Crystals that contain yttrium: formation energy and degree of spin polarisation near the Fermi level

Here we list formation energy and degree of spin polarisation near the Fermi level for 17 crystals that contain yttrium. The calculations used PBEsol and were run in the unnamed code.

| crystal | formation energy (eV/atom) | degree of spin polarisation (%) |
|---|---|---|
| LaY2TiO6 (P3m1) | −3.254 | 99 |
| Y2AlCoO6 (P-6m2) | −2.764 | 85 |
| LaYCo2O6 (P-3m1) | −2.120 | 81 |
| TbYAl4 (P6/mmm) | −0.496 | 73 |
| Y2MnCoO6 (P-6m2) | −2.451 | 71 |
| Y2CoNiO6 (P-6m2) | −2.196 | 69 |
| ErYCu2 (Heusler) | −0.242 | 62 |
| YFeBC (P4mm) | −0.197 | 55 |
| YMnAl (P4/nmm) | −0.158 | 39 |
| YMnSi (P4/nmm) | −0.618 | 39 |
| Y2MnFeO6 (P-6m2) | −2.549 | 35 |
| GdYGe2 (Amm2) | −0.952 | 13 |
| Y2AlFe2Sb (Amm2) | −0.342 | 11 |
| YMnCo (Imma) | −0.063 | 9 |
| Y2V2AlSb (Amm2) | −0.228 | 2 |
| YMn2GeC (Cmcm) | −0.476 | 2 |
| GdY5 (Amm2) | 0.003 | 1 |

LaY2TiO6 has the highest degree of spin polarisation near the Fermi level in the table, 99 %. GdY5 has the lowest degree of spin polarisation near the Fermi level, 1 %. Crystals with a higher degree of spin polarisation near the Fermi level mostly have a lower formation energy. There are exceptions. The trend does not hold for TbYAl4 and Y2MnFeO6. Degree of spin polarisation near the Fermi level: 73 % for TbYAl4, 35 % for Y2MnFeO6. Formation energy: −0.496 eV/atom for TbYAl4, −2.549 eV/atom for Y2MnFeO6. So TbYAl4 has the higher degree of spin polarisation near the Fermi level, but its formation energy is higher. For the 6 crystals that contain oxygen, the degree of spin polarisation near the Fermi level averages 73 %. For the remaining crystals it averages 28 %.